This report covers 6 crystals of space group I4mm. Their Fermi velocities were obtained from PBEsol calculations carried out in VASP 6.6.1 and are given in the following table. Prior to these calculations, the crystal structures had been relaxed with PBE. It should be stated that the mean atomic mass follows from the formula alone and is not a calculated quantity.

| crystal | mean atomic mass (u) | mean Fermi velocity (×10⁵ m/s) |
|---|---|---|
| AlNiCu | 50 | 6.417 |
| MnFeNi | 56 | 2.213 |
| TiNiCu | 57 | 3.446 |
| FeCoPd | 74 | 2.959 |
| NiCuRu | 74 | 2.731 |
| HfPdBi | 165 | 5.306 |

For these crystals, mean atomic mass and Fermi velocity appear to vary independently of each other. Of the crystals in the table, AlNiCu has the highest Fermi velocity, at 6.417 ×10⁵ m/s, and MnFeNi the lowest, at 2.213 ×10⁵ m/s.